# Table of surface energy and mean nearest-neighbour distance for films with (100) faces

We calculated the surface energy and mean nearest-neighbour distance of 13 films with (100) faces with PBE in GPAW 26.7.0. The table reports the results.

```
crystal,crystal structure,film,surface energy (J/m²),mean nearest-neighbour distance (Å)
RhGe(100),Pnma,11.4 Å,1.9,2.4725
SrCa2MgPb2(100),Pmn2_1,5.1 Å,0.5,3.0317
In2SeS2(100),C2,19.8 Å,0.3,2.5794
RuTe2(100),Pnnm,10.7 Å,1.3,2.5862
Si3Ge2C(100),Imm2,7.3 Å,1.0,2.0415
Hf4InAg(100),C2/m,11.6 Å,2.6,2.9918
TiGa3(100),I4/mmm,7.6 Å,1.4,2.7119
HfO2(100),P4_2/mnm,12.1 Å,1.2,2.0423
FeCoB2(100),Pmn2_1,6.0 Å,3.0,1.9330
TiCu(100),P4/nmm,9.4 Å,2.0,2.5811
YTeF(100),P4/nmm,10.1 Å,0.5,2.5991
Ni2SiGe(100),P2_1,14.0 Å,0.6,2.3584
TiVO4(100),Cmmm,6.5 Å,0.2,1.8368
```

At 3.0317 Å, the mean nearest-neighbour distance of SrCa2MgPb2(100) is the largest in the table. At the other end stands TiVO4(100), with 1.8368 Å. The surface energy does not follow the mean nearest-neighbour distance in any evident way.